We calculated the maximum shift of a host atom, gap between filled and empty levels, defect formation energy and outward shift of the neighbours for 8 point defects in crystals that contain hafnium with PBE in CP2K, and the results are listed below.

```
crystal	crystal structure	defect	max. shift of a host atom (Å)	gap between filled and empty levels (eV)	defect formation energy (eV)	mean outward shift of neighbours (Å)
Ba2ZrHfO6	Fm-3m	Hf vacancy, cell of 39 atoms	0.13	0.000	16.78	0.12
Zr2HfTiO8	P-42m	O vacancy (4-fold site), cell of 23 atoms	0.13	0.777	5.52	-0.13
HfTiPb2O6	Pmm2	Hf-on-Ti antisite, cell of 40 atoms	0.10	2.414	-1.46	0.08
ZrHfSe4	I-4m2	Se vacancy (next to 1 Hf and 2 Zr), cell of 29 atoms	0.43	0.000	2.28	0.36
ZrHfGe2O8	I-4m2	Zr-on-Ge antisite (site 2 of 2), cell of 36 atoms	0.15	4.037	-3.41	0.15
Zr2HfS6	–	Zr vacancy, sheet, cell of 26 atoms	1.95	1.412	7.08	-0.30
ZrHf2TiO8	P-42m	Ti-on-Hf antisite, cell of 24 atoms	0.16	2.709	2.25	0.00
HfSiSn2O8	Cmm2	O vacancy (site 4 of 4), cell of 23 atoms	0.62	1.448	3.50	0.32
```

As a general tendency, the gap between filled and empty levels is smaller where the defect formation energy is higher. The Zr vacancy in Zr2HfS6 and the Se vacancy in ZrHfSe4 go against this. With 7.08 eV, the Zr vacancy in Zr2HfS6 has the higher defect formation energy (for the Se vacancy in ZrHfSe4 it is 2.28 eV), but the gap between filled and empty levels of the Zr vacancy in Zr2HfS6, 1.412 eV, is larger than that of the Se vacancy in ZrHfSe4, 0.000 eV. The defect formation energy is almost equal for the Se vacancy in ZrHfSe4 (2.28 eV) and the Ti-on-Hf antisite in ZrHf2TiO8 (2.25 eV). Their gap between filled and empty levels, however, differs clearly, with 0.000 eV for the Se vacancy in ZrHfSe4 and 2.709 eV for the Ti-on-Hf antisite in ZrHf2TiO8. We treat every defect as neutral, with energies given for atoms exchanged with the pure elements.